## Calculated band gap and bulk modulus of crystals of two elements

For 8 crystals of two elements, the band gap and bulk modulus given below were calculated at the revPBE level using the unnamed code. The mean atomic mass requires no calculation beyond the formula and is given for reference.

```
crystal     structure  band gap (eV)  mean atomic mass (u)  bulk modulus (GPa)
Li2Se    antifluorite            3.1                  31.0                  31
SiO2         P4_12_12            5.6                  20.0                  18
ZnF2           rutile            3.6                  34.5                  78
CoSb3    skutterudite            0.1                 106.1                  80
ZnTe      zinc blende            1.1                  96.5                  39
K2O      antifluorite            1.7                  31.4                  23
LiI         rock salt            4.2                  66.9                  17
MgB2        AlB2 type            0.0                  15.3                 138
```

Crystals with a higher bulk modulus tend to have a smaller band gap. The tendency does not hold for ZnF2 compared with K2O. Although the bulk modulus of ZnF2 is higher, 78 GPa as opposed to 23 GPa, its band gap of 3.6 eV is larger than the 1.7 eV of K2O. The highest bulk modulus in the table belongs to MgB2 (138 GPa). The lowest belongs to LiI (17 GPa).